**Calculated formation energy, c-axis product of resistivity and mean free path and mean nearest-neighbour distance for crystals that contain nitrogen**

For 7 crystals that contain nitrogen, I give the formation energy, c-axis product of resistivity and mean free path and mean nearest-neighbour distance below. These are calculated values, obtained with PBEsol as implemented in the unnamed code.

```
crystal   structure  formation energy (eV/atom)  c-axis product of resistivity and mean free path (×10⁻¹⁶ Ω m²)  mean nearest-neighbour distance (Å)
HfTiN2          R3m                     −1.5215                                                          12.542                                2.012
Ti2MoN3      I4/mmm                     −1.3818                                                           8.646                                2.097
ZrTaVN3         P-6                     −1.2816                                                          13.006                                2.095
Hf2TaC2N       P3m1                     −1.1553                                                          14.253                                2.234
TaNbCN          R3m                     −0.9343                                                          18.057                                2.178
Nb2AlN         R-3m                     −0.7011                                                          33.259                                2.347
CsN2         I4/mmm                     −0.2260                                                          11.913                                1.779
```

- Nb2AlN has the largest c-axis product of resistivity and mean free path here (33.259 ×10⁻¹⁶ Ω m²), while Ti2MoN3 has the smallest (8.646 ×10⁻¹⁶ Ω m²).
- Where the mean nearest-neighbour distance is larger, the c-axis product of resistivity and mean free path is usually larger too.
- Compare Ti2MoN3 with HfTiN2: Ti2MoN3 has the larger mean nearest-neighbour distance (2.097 Å versus 2.012 Å), but a c-axis product of resistivity and mean free path (8.646 ×10⁻¹⁶ Ω m²) that is smaller than that of HfTiN2 (12.542 ×10⁻¹⁶ Ω m²).